**Point defects in crystals that contain selenium and their maximum gap near the Fermi level, distance to the site's neighbours and change in volume per atom**

The table lists 14 point defects in crystals that contain selenium. For each crystal it gives the maximum gap near the Fermi level, distance to the site's neighbours and change in volume per atom. All values were calculated with r2SCAN in VASP.

| crystal | crystal structure | defect | max. gap near the Fermi level (eV) | mean distance to neighbours (Å) | change in volume (%) |
|---|---|---|---|---|---|
| Zn2SeS | P3m1 | Fe-doped, cell of 32 atoms | 0.98 | 2.38 | 0.01 |
| CsYCdSe3 | Cmcm | 25% Al | 2.63 | 2.40 | −0.25 |
| AlCuSeS | R3m | 14.3% Pt | 0.41 | 2.41 | 0.50 |
| CuBiSeO | P4/nmm | As-doped, cell of 32 atoms | 0.44 | 2.43 | 0.40 |
| Cd5Se2S3 | I-4m2 | 20% Ag | 0.88 | 2.53 | −2.17 |
| ZnHgSeS | Pmm2 | In-doped, cell of 32 atoms | 0.48 | 2.57 | 1.11 |
| LiGaSe2 | I-42d | Mg-doped, cell of 32 atoms | 2.45 | 2.57 | 2.20 |
| ZnCd3Se2S2 | Pmm2 | 12.5% As | 1.10 | 2.58 | 0.63 |
| Zn2TeSe | P-4m2 | Sb-doped, cell of 32 atoms | 1.21 | 2.58 | 1.16 |
| Zn6SeS5 | P3m1 | Br-doped, cell of 48 atoms | 2.04 | 2.66 | 1.81 |
| Mg3Se2S | I-4m2 | 10% Sb | 1.66 | 2.77 | 1.98 |
| CdSe | zinc blende | Cl-doped, cell of 32 atoms | 0.98 | 2.82 | 1.27 |
| Cd2SeS | P-4m2 | I-doped, cell of 32 atoms | 1.20 | 3.04 | 3.64 |
| Cd2TeSe | Pmn2_1 | 12.5% I | 0.92 | 3.08 | 1.63 |

I-doped Cd2SeS has the largest change in volume per atom in the table, at 3.64 %. Cd5Se2S3 with 20% Ag has the smallest, at −2.17 %. Crystals with a larger change in volume per atom mostly have a larger distance to the site's neighbours as well. This is a tendency, not a strict rule. Compare Mg-doped LiGaSe2 with Cl-doped CdSe. The change in volume per atom is larger for Mg-doped LiGaSe2, at 2.20 % against 1.27 %. The distance to the site's neighbours of Mg-doped LiGaSe2, 2.57 Å, is nevertheless smaller than that of Cl-doped CdSe, 2.82 Å.